For 10 films that contain niobium, work function and surface energy were calculated with LDA, using Quantum ESPRESSO. The results are tabulated below.

\begin{tabular}{lrrrr}
\hline
crystal & crystal structure & film & work function (eV) & surface energy (J/m²) \\
\hline
TaNbN2(010) & Imm2 & 4.3 Å & 5.08 & 3.97 \\
HfNbCN(11-20) & R3m & 7.9 Å & 3.76 & 3.44 \\
NbWMo(010) & Fmm2 & 9.0 Å & 4.85 & 3.15 \\
Nb2W2Mo(100) & C2/m & 12.9 Å & 3.88 & 3.12 \\
HfNbN2(11-20) & P-3m1 & 4.5 Å & 4.13 & 2.95 \\
NbMo(110) & I4\_1/amd & 9.0 Å & 4.65 & 2.91 \\
Nb2AsP(100) & Imm2 & 6.7 Å & 4.83 & 2.77 \\
NbAlO4(100) & Cmmm & 9.5 Å & 6.89 & 2.62 \\
TaNbC2(11-20) & P-6m2 & 5.5 Å & 4.35 & 2.49 \\
NbWO4(100) & Cmmm & 13.9 Å & 5.02 & 1.73 \\
\hline
\end{tabular}

Of all entries, NbAlO4(100) shows the largest work function (6.89 eV) and HfNbCN(11-20) the smallest (3.76 eV). No clear link between surface energy and work function appears in these data.